# Crystals of the NiAs type: mean nearest-neighbour distance and lattice parameter c

For this table I ran VASP 6.6.1 with SG4 on 6 crystals of the NiAs type and took their mean nearest-neighbour distance and lattice parameter c from the output. Keep in mind that the mean atomic mass is not a computed result. It is fixed by the composition.

```
crystal	mean nearest-neighbour distance (Å)	mean atomic mass (u)	c (Å)
CdTe	3.007	120.00	7.009
PdSn	2.721	112.56	5.500
RhSn	2.662	110.81	5.694
MgTe	2.944	75.95	6.791
AuSn	2.807	157.84	5.520
NiSn	2.549	88.70	5.017
```

The mean nearest-neighbour distance ranges from 2.549 Å for NiSn up to 3.007 Å for CdTe. I see a general trend: a larger mean nearest-neighbour distance usually comes with a larger lattice parameter c. Compare PdSn with RhSn. The mean nearest-neighbour distance of PdSn is 2.721 Å, that of RhSn 2.662 Å, but the lattice parameter c of PdSn, 5.500 Å, is smaller than that of RhSn, 5.694 Å.